## Values of effective electron mass and minimum direct gap for crystals of space group R-3m

This table gives calculated effective electron mass and minimum direct gap for 10 crystals of space group R-3m. The calculations used r2SCAN and were run in VASP. The geometries come from an earlier relaxation with PBEsol. The mean atomic mass is not a calculated result but follows directly from the chemical formula.

\begin{tabular}{lrrr}
\hline
crystal & mean atomic mass (u) & electron mass (mₑ) & minimum direct gap (eV) \\
\hline
YIn4N5 & 61.82 & 0.1 & 1.01 \\
CdPbSe2 & 119.39 & 0.2 & 1.13 \\
YGa4N5 & 43.78 & 0.3 & 1.24 \\
YAl4N5 & 26.69 & 0.5 & 1.68 \\
YSc2Al2N5 & 30.28 & 0.3 & 1.86 \\
LiCoO2 & 24.47 & 1.7 & 1.94 \\
Sc2Al2InN5 & 32.87 & 0.5 & 2.14 \\
Sc2AlInN4 & 35.97 & 0.5 & 2.58 \\
MgGeN2 & 31.24 & 0.4 & 3.45 \\
CaPbF4 & 53.88 & 0.6 & 5.39 \\
\hline
\end{tabular}

There is a general tendency for the minimum direct gap to be larger when the effective electron mass is larger. Against this tendency, the minimum direct gap of LiCoO2 is smaller than that of MgGeN2, 1.94 eV as opposed to 3.45 eV, even though LiCoO2 has the larger effective electron mass of the two (1.7 mₑ as opposed to 0.4 mₑ). The 7 crystals that contain nitrogen have a mean effective electron mass of 0.4 mₑ, compared with 0.8 mₑ for the rest.